Crystals that contain phosphorus: calculated minimum direct gaps

We calculated the minimum direct gaps of 13 crystals that contain phosphorus at the PBE level with FLEUR. The values are listed in the table below. All calculations used structures that had been relaxed beforehand with LDA. We note that the mean atomic mass follows from the composition and was not computed.

```
crystal            minimum direct gap (eV)  mean atomic mass (u)
GaIn3SbP3 (R3m)                       0.20                 78.61
AlInSbP (Pm)                          0.24                 73.63
InP (zinc blende)                     0.82                 72.90
GaIn2P3 (Imm2)                        1.04                 65.38
BaCdPF (P4/nmm)                       1.15                 74.93
K4CdP2 (R-3m)                         1.16                 47.25
GaB2PN2 (P3m1)                        1.32                 25.06
Al2AsP (Pmn2_1)                       1.36                 39.96
Ga4AsP3 (Amm2)                        1.41                 55.84
Ga4AsP3 (P-4m2)                       1.48                 55.84
GaP (zinc blende)                     2.08                 50.35
Al2InP3 (P3m1)                        2.09                 43.62
Al2AsP (R3m)                          2.23                 39.96
```

Crystals with a higher mean atomic mass generally have a smaller minimum direct gap, although the trend is not without exceptions. GaP and GaB2PN2 depart from this trend: GaP has the higher mean atomic mass (50.35 u against 25.06 u), yet its minimum direct gap is larger (2.08 eV against 1.32 eV). Another such case involves Ga4AsP3 (Amm2) and K4CdP2. Here Ga4AsP3 (Amm2) has the higher mean atomic mass (55.84 u versus 47.25 u), whereas its minimum direct gap (1.41 eV) is larger than that of K4CdP2 (1.16 eV).